# Computed volume per atom and c-axis thermal expansion coefficient at 300 K of crystals that contain silicon

This record gives calculated volume per atom and c-axis thermal expansion coefficient at 300 K for 17 crystals that contain silicon. The calculations were run in UPET with PET-OMAD-S.

```
crystal            volume per atom (Å³)  c-axis thermal expansion coefficient at 300 K (×10⁻⁶/K)
SiSn (P-6m2)                      26.88                                                        4
BaSi2 (CdI2 type)                 24.58                                                        9
Si3Sn (R3m)                       23.28                                                        6
SrAl2Si2 (P-3m1)                  22.13                                                       14
SrSi2 (I4_1/amd)                  22.02                                                       -1
SiGe (R-3m)                       21.23                                                        7
SiS2 (P3_221)                     20.97                                                      -11
CaAl2Si2 (P-3m1)                  20.61                                                        7
NaAlSi (P4/nmm)                   20.55                                                       29
BaAlSiH (P3m1)                    20.36                                                       25
CaAlSiH (P3m1)                    16.73                                                       40
WSi2 (P6_222)                     13.32                                                        6
CrSi2 (P6_222)                    11.60                                                        5
CaMgSi2O6 (R-3)                   11.15                                                       20
TiSi3C4 (P3m1)                    10.99                                                        3
Mg2SiGeO6 (R3)                     9.31                                                        7
MgSiO3 (R-3)                       8.85                                                        8
```

Of all entries, CaAlSiH had the largest c-axis thermal expansion coefficient at 300 K (40 ×10⁻⁶/K) and SiS2 the smallest (-11 ×10⁻⁶/K). Sorting the entries by volume per atom did not bring any order into the c-axis thermal expansion coefficient at 300 K. Similar volume per atom did not mean similar c-axis thermal expansion coefficient at 300 K here: CaAl2Si2 and NaAlSi had 20.61 Å³ and 20.55 Å³, but 7 ×10⁻⁶/K and 29 ×10⁻⁶/K.